# Crystals that contain zinc: minimum optical phonon frequency and formation energy

Here are the minimum optical phonon frequency and formation energy of 14 crystals that contain zinc, as obtained from PBE+D3(BJ) calculations with VASP.

| crystal | structure | min. optical phonon at Γ (cm⁻¹) | formation energy (eV/atom) |
|---|---|---|---|
| ZnPbTeSe | Pmm2 | −80.7 | −0.288 |
| LiZn2 | P6/mmm | −53.7 | −0.185 |
| ZnHgAsI | P3m1 | 16.8 | −0.224 |
| Zn2SbI | P3m1 | 17.8 | −0.177 |
| MgZnI4 | P2/m | 46.0 | −1.061 |
| ZnSn2O3 | P2_1/m | 46.8 | −1.235 |
| ZnAl2SnO6 | P-3m1 | 53.5 | −2.157 |
| Zn2BrN | P3m1 | 66.4 | −0.220 |
| NaZn2 | P6/mmm | 68.5 | 0.045 |
| Zn2NCl | R3m | 69.5 | −0.311 |
| ZnSn3O4 | I4mm | 79.1 | −1.270 |
| ZnSnN2 | R3m | 90.2 | 0.057 |
| ZnO | wurtzite | 92.1 | −1.448 |
| ZnSiN2 | R3m | 163.8 | −0.567 |

Of all entries, ZnSnN2 has the highest formation energy (0.057 eV/atom), while the formation energy of ZnAl2SnO6 is lowest (−2.157 eV/atom). In this table the minimum optical phonon frequency and the formation energy show no clear relation. Of these crystals, 4 contain oxygen. Their mean formation energy is −1.528 eV/atom, while the others have a mean of −0.293 eV/atom. The table lists imaginary phonon frequencies as negative numbers. If one appears, the structure in this form is not stable.